## Zinc vacancies compared by defect formation energy and outward shift of the neighbours

The table lists the defect formation energy and outward shift of the neighbours of 11 zinc vacancies, calculated with SevenNet-0+D3(BJ) in SevenNet.

```
crystal     crystal structure                                      defect  defect formation energy (eV)  mean outward shift of neighbours (Å)
ZnGeAs2                 I-42d                Zn vacancy, cell of 31 atoms                           1.2                                 −0.31
MgZn5O6                  P3m1  Zn vacancy (site 3 of 5), cell of 35 atoms                           5.5                                  0.28
ZnSiO3                   Imm2                Zn vacancy, cell of 29 atoms                           5.0                                  0.06
Mg3Zn2O5                 C2/m                Zn vacancy, cell of 29 atoms                           4.5                                  0.12
Zn5Te3Se2                 R3m  Zn vacancy (site 1 of 5), cell of 29 atoms                           2.0                                 −0.16
MgZn4CdO6                  Cm  Zn vacancy (site 2 of 4), cell of 23 atoms                           5.7                                  0.14
ZnCdTe2                 P-4m2                Zn vacancy, cell of 31 atoms                           1.3                                 −0.27
MgZnO2                   P3m1  Zn vacancy (site 3 of 3), cell of 47 atoms                           3.9                                  0.09
Sc3Zn2InO8                 Cm  Zn vacancy (site 1 of 2), cell of 27 atoms                           5.8                                  0.23
Mg3ZnO4                 Pm-3m                Zn vacancy, cell of 31 atoms                           4.5                                  0.11
Mg4ZnO5                  R-3m                Zn vacancy, cell of 39 atoms                           4.8                                  0.07
```

A larger outward shift of the neighbours usually goes together with a higher defect formation energy in this table. The Zn vacancy in Mg3Zn2O5 has a larger outward shift of the neighbours than the Zn vacancy in ZnSiO3 (0.12 Å against 0.06 Å), but its defect formation energy is lower (4.5 eV against 5.0 eV). The 8 crystals that contain oxygen have a mean defect formation energy of 5.0 eV. For the others, the mean is 1.5 eV. The defects are neutral, and their energies are for atoms exchanged with the pure elements.